### Maximum atomic spin moment and gap between filled and empty levels of point defects in crystals that contain lithium

For 8 point defects in crystals that contain lithium I ran PBE calculations in GPAW 26.7.0 to get the maximum atomic spin moment and gap between filled and empty levels. The values are in the table. I used structures relaxed beforehand with PBEsol.

| crystal | crystal structure | defect | max. spin moment of an atom (μB) | gap between filled and empty levels (eV) |
|---|---|---|---|---|
| LiZn3SbO6 | R-3c | Pt-doped, cell of 44 atoms | 0.7 | 0.000 |
| LiAsF6 | R-3 | F interstitial, cell of 33 atoms | 0.6 | 1.526 |
| Li3N | P6/mmm | Pt-doped, +1% biaxial strain in the (0001) plane, cell of 32 atoms | 0.4 | 0.000 |
| Li7TaO6 | R3 | 16.7% N | 0.3 | 0.553 |
| LiNbF6 | R-3 | Cu interstitial, −2% biaxial strain in the (0001) plane, cell of 33 atoms | 0.2 | 0.021 |
| LiBrO4 | – | S-doped, sheet, cell of 24 atoms | 0.1 | 0.261 |
| LiInO2 | I4_1/amd | Li-on-In antisite, +1.2% biaxial strain in the (001) plane, cell of 32 atoms | 0.1 | 0.000 |
| Li2TaNbO6 | R3 | Ti-doped, cell of 40 atoms | 0.1 | 0.000 |

In these crystals the maximum atomic spin moment and the gap between filled and empty levels look unrelated.